Using UPET, I obtained the volume per atom and density of 11 crystals that contain ruthenium at the PET-OMat-S level. These calculated values are listed in the table.

| crystal | volume per atom (Å³) | density (g/cm³) |
|---|---|---|
| RuSi (NiAs type) | 14.33 | 7.5 |
| RuBC (P-6m2) | 8.87 | 7.7 |
| TiRuTe (half-Heusler) | 19.21 | 8.0 |
| NiRuGe (P6_3/mmc) | 13.22 | 9.7 |
| RuMoN (I-4m2) | 11.86 | 9.8 |
| LaRu2 (cubic Laves) | 19.06 | 9.9 |
| NiCuRhRu (F-43m) | 12.92 | 10.5 |
| TiRu2WN2 (P4mm) | 12.06 | 10.6 |
| CoRu (R-3m) | 12.42 | 10.7 |
| Ru3Mo (Cu3Au type) | 14.27 | 11.6 |
| RuW (Imma) | 15.38 | 15.4 |

The densities and volumes per atom in the table do not vary together in any evident manner. Density follows directly from two quantities, the mean atomic mass and the volume per atom. Taking their ratio in u/Å³ and multiplying by 1.6605 converts it to g/cm³. Although the volume per atom is almost equal for RuSi (14.33 Å³) and Ru3Mo (14.27 Å³), the density is 7.5 g/cm³ for the former and 11.6 g/cm³ for the latter.